Computed formation energy and band gap for a set of crystals that contain sulfur

The table below lists the formation energy and band gap of 14 crystals that contain sulfur, calculated with r2SCAN+D3(BJ) in VASP.

| crystal | formation energy (eV/atom) | band gap (eV) |
|---|---|---|
| ZrHfSe2S2 (Cm) | -1.725 | 0.94 |
| Zr2Se3S (Cm) | -1.650 | 0.73 |
| ZrHf2TeSe4S (Cm) | -1.523 | 0.35 |
| Sc2Te2S (Cm) | -1.492 | 0.29 |
| Ta3NbS8 (Imm2) | -1.267 | 0.00 |
| Ti2TaReS8 (P2/m) | -1.184 | 0.00 |
| TaMo3TeS7 (Cm) | -1.000 | 0.00 |
| Nb2W2Se3S5 (Pm) | -0.981 | 0.00 |
| WMo3Se4S4 (R3m) | -0.872 | 0.95 |
| Ga8Te3Se3S2 (Pm) | -0.576 | 1.08 |
| PtSnSe3S (Pm) | -0.471 | 0.64 |
| Sb4Se3S3 (P2/m) | -0.280 | 0.32 |
| Bi8Se3S (P3m1) | -0.184 | 0.00 |
| PtS2 (P6_3/mmc) | 0.106 | 0.00 |

For the 9 entries that contain selenium, the mean band gap comes to 0.56 eV. For all other entries it is 0.06 eV. The band gap does not appear to follow the formation energy in any consistent way here. These results say nothing about whether every crystal listed can actually be made. Some are known only as calculated structures.